**Calculated elastic constant C11, Young's modulus and mean nearest-neighbour distance of crystals of two elements**

The elastic constant C11, Young's modulus and mean nearest-neighbour distance given below for 14 crystals of two elements were obtained from LDA calculations performed with CP2K 2026.2.

<table>
<tr><th>crystal</th><th>structure</th><th>C11 (GPa)</th><th>Young's modulus (GPa)</th><th>mean nearest-neighbour distance (Å)</th></tr>
<tr><td>YGa3</td><td>Cu3Au type</td><td>142.3</td><td>115.01</td><td>2.95</td></tr>
<tr><td>ZrTe</td><td>WC type</td><td>150.3</td><td>162.20</td><td>2.88</td></tr>
<tr><td>CdTe</td><td>R3m</td><td>66.4</td><td>40.44</td><td>2.79</td></tr>
<tr><td>TiZn3</td><td>Cu3Au type</td><td>161.3</td><td>141.32</td><td>2.70</td></tr>
<tr><td>HgSe</td><td>zinc blende</td><td>67.3</td><td>41.17</td><td>2.63</td></tr>
<tr><td>Mn3Ge</td><td>Cu3Au type</td><td>271.6</td><td>208.20</td><td>2.51</td></tr>
<tr><td>Ge3Pb</td><td>P3m1</td><td>103.7</td><td>85.13</td><td>2.50</td></tr>
<tr><td>Ge4Sn</td><td>I-4m2</td><td>127.8</td><td>108.55</td><td>2.49</td></tr>
<tr><td>As3P</td><td>R-3m</td><td>156.2</td><td>109.88</td><td>2.40</td></tr>
<tr><td>SiGe3</td><td>P-4m2</td><td>166.0</td><td>142.17</td><td>2.39</td></tr>
<tr><td>ZnO</td><td>rock salt</td><td>280.2</td><td>195.01</td><td>2.12</td></tr>
<tr><td>Cu2C</td><td>antifluorite</td><td>392.4</td><td>203.66</td><td>2.11</td></tr>
<tr><td>ScN</td><td>zinc blende</td><td>189.8</td><td>125.41</td><td>2.08</td></tr>
<tr><td>NiO</td><td>R-3m</td><td>353.5</td><td>206.34</td><td>2.03</td></tr>
</table>

Cu2C shows the highest elastic constant C11 of all entries, 392.4 GPa. At the other end of the range lies CdTe, with 66.4 GPa. Crystals with a higher Young's modulus generally also have a higher elastic constant C11, although the trend is not without exceptions. A comparison of ZrTe and ScN runs against this tendency. ZrTe has the higher Young's modulus of the two (162.20 GPa against 125.41 GPa), while its elastic constant C11 (150.3 GPa) is lower than that of ScN (189.8 GPa).